The following table gives the lattice parameter a, density of states near the Fermi level and formation energy for 14 crystals of space group Pmm2 that contain arsenic. These values come from r2SCAN calculations carried out in VASP.

| crystal | a (Å) | DOS within 0.2 eV of the Fermi level (states/eV per atom) | formation energy (eV/atom) |
|---|---|---|---|
| AlAsPN | 3.31 | 0.2 | -0.16 |
| Ag3As | 2.97 | 0.3 | 0.13 |
| Ga4BiAs3 | 4.12 | 0.0 | -0.31 |
| CoPdAsP | 3.45 | 0.5 | -0.26 |
| CoPtAsP | 3.56 | 0.6 | -0.23 |
| TaNbAs2 | 3.42 | 0.2 | -0.71 |
| Nb2WMoAs4 | 3.39 | 0.5 | -0.44 |
| Nb4AsP3 | 3.36 | 0.1 | -1.02 |
| TaNb3As2P2 | 3.39 | 0.2 | -0.90 |
| CoPdBiAs | 3.81 | 0.7 | -0.03 |
| GaBSbAs | 3.81 | 0.0 | 0.10 |
| TaBe2SbAs4 | 3.91 | 0.4 | 0.00 |
| GaAl3As4 | 4.22 | 0.2 | -0.24 |
| TaNb3As2N2 | 3.12 | 0.1 | -0.72 |

The lattice parameter a is largest for GaAl3As4 (4.22 Å) and smallest for Ag3As (2.97 Å). The formation energy and the lattice parameter a show no clear relation in this set.